# Calculated mean nearest-neighbour distance and band gap for crystals of space group R-3c

This report covers 10 crystals of space group R-3c. Their mean nearest-neighbour distance and band gap were obtained from PBEsol calculations carried out with VASP. We list the mean atomic mass as well, but it is fixed by the formula and not computed in these runs.

\begin{tabular}{lrrr}
\hline
crystal & mean nearest-neighbour distance (Å) & band gap (eV) & mean atomic mass (u) \\
\hline
LiAsO3 & 1.75 & 2.38 & 26 \\
FeF3 & 1.92 & 1.55 & 28 \\
HfZnO3 & 1.95 & 3.46 & 58 \\
YCoO3 & 1.96 & 0.24 & 39 \\
Zn3AgSbO6 & 1.97 & 0.41 & 47 \\
IrF3 & 2.01 & 1.05 & 62 \\
SrNbO3 & 2.14 & 0.00 & 46 \\
Sr3ZnIrO6 & 2.15 & 0.00 & 56 \\
Al5Cu & 2.78 & 0.00 & 33 \\
Pd2PtBi3 & 2.81 & 0.00 & 172 \\
\hline
\end{tabular}

- Crystals with a larger mean nearest-neighbour distance tend to have a smaller band gap, though this is not a strict rule.
- Compare IrF3 with YCoO3. Although IrF3 has a larger mean nearest-neighbour distance (2.01 Å versus 1.96 Å), its band gap is larger (1.05 eV versus 0.24 eV).
- FeF3 and HfZnO3 have almost the same mean nearest-neighbour distance, 1.92 Å and 1.95 Å, but their band gap differs clearly, 1.55 eV against 3.46 eV.